# Crystals that contain lead and their calculated density of states near the Fermi level, mean nearest-neighbour distance and density

All values of density of states near the Fermi level, mean nearest-neighbour distance and density in the table refer to 8 crystals that contain lead and were computed with the unnamed plane-wave code at the PBEsol level.

<table>
<tr><th>crystal</th><th>structure</th><th>DOS within 0.2 eV of the Fermi level (states/eV per atom)</th><th>mean nearest-neighbour distance (Å)</th><th>density (g/cm³)</th></tr>
<tr><td>Ge4Sn5Pb</td><td>R3m</td><td>0.138</td><td>2.64</td><td>5.9</td></tr>
<tr><td>Ge2Pb3C</td><td>P3m1</td><td>0.248</td><td>2.51</td><td>8.0</td></tr>
<tr><td>TiNbPb2O6</td><td>P4/mmm</td><td>0.241</td><td>2.13</td><td>8.6</td></tr>
<tr><td>TaPb2BiO6</td><td>P4/mmm</td><td>0.195</td><td>2.22</td><td>10.0</td></tr>
<tr><td>SnPb3</td><td>P6_3/mmc</td><td>0.505</td><td>3.39</td><td>10.6</td></tr>
<tr><td>ThPb</td><td>I4_1/amd</td><td>0.989</td><td>3.29</td><td>12.4</td></tr>
<tr><td>ThPb</td><td>R-3m</td><td>0.836</td><td>3.42</td><td>12.5</td></tr>
<tr><td>IrPb</td><td>NiAs type</td><td>0.519</td><td>2.77</td><td>16.0</td></tr>
</table>

In general, a higher density of states near the Fermi level goes along with a higher density in this set. This trend does not hold for every pair, however. Of Ge2Pb3C and TaPb2BiO6, Ge2Pb3C has the higher density of states near the Fermi level (0.248 states/eV per atom against 0.195 states/eV per atom), yet its density (8.0 g/cm³) is lower than that of TaPb2BiO6 (10.0 g/cm³). A further exception concerns ThPb (I4_1/amd) and IrPb: although ThPb (I4_1/amd) has the higher density of states near the Fermi level (0.989 states/eV per atom against 0.519 states/eV per atom), its density of 12.4 g/cm³ is lower than the 16.0 g/cm³ found for IrPb. The highest density in the table is found for IrPb, at 16.0 g/cm³, and the lowest for Ge4Sn5Pb, at 5.9 g/cm³.